With VASP, the formation energy and density were computed at the RPBE level for 12 crystals that contain bismuth, which are collected in the following table. Unlike the other columns, the mean atomic mass is determined by the composition alone and does not come from the calculations.

```
crystal             formation energy (eV/atom)  density (g/cm³)  mean atomic mass (u)
Li4Mg3Bi (Im-3m)                         −0.18             3.02                 38.71
AlFe2BiO6 (R3)                           −1.46             6.34                 44.36
ScFe2BiO6 (R3)                           −1.64             6.22                 46.16
LaAl2BiO6 (R32)                          −2.49             7.26                 49.78
InFe2BiO6 (R3)                           −1.15             6.99                 53.15
LaFe2BiO6 (R3)                           −1.69             7.07                 55.56
FeRuBi2O6 (R3)                           −0.93             8.37                 67.09
BiSbN2Cl2 (Cmmm)                          0.39             5.65                 71.61
Cs2TaBiS6 (Fm-3m)                        −0.55             4.72                 84.81
Li4MgBi3 (I4/mmm)                        −0.31             5.86                 84.88
Al2GaBiSb4 (P-4m2)                       −0.05             4.94                102.46
GaInBiP (P3m1)                            0.02             5.72                106.12
```

- The formation energy ranges from −2.49 eV/atom for LaAl2BiO6 to 0.39 eV/atom for BiSbN2Cl2.
- The formation energy and the density largely run in opposite directions: the higher the density, the lower the formation energy in most cases.
- One deviation is found for FeRuBi2O6 and ScFe2BiO6. The density is 8.37 g/cm³ for FeRuBi2O6 and 6.22 g/cm³ for ScFe2BiO6, while the formation energy is −0.93 eV/atom and −1.64 eV/atom, so the formation energy of FeRuBi2O6 is higher despite its higher density.
- The 6 crystals that contain oxygen have a mean formation energy of −1.56 eV/atom, the remaining ones a mean of −0.11 eV/atom.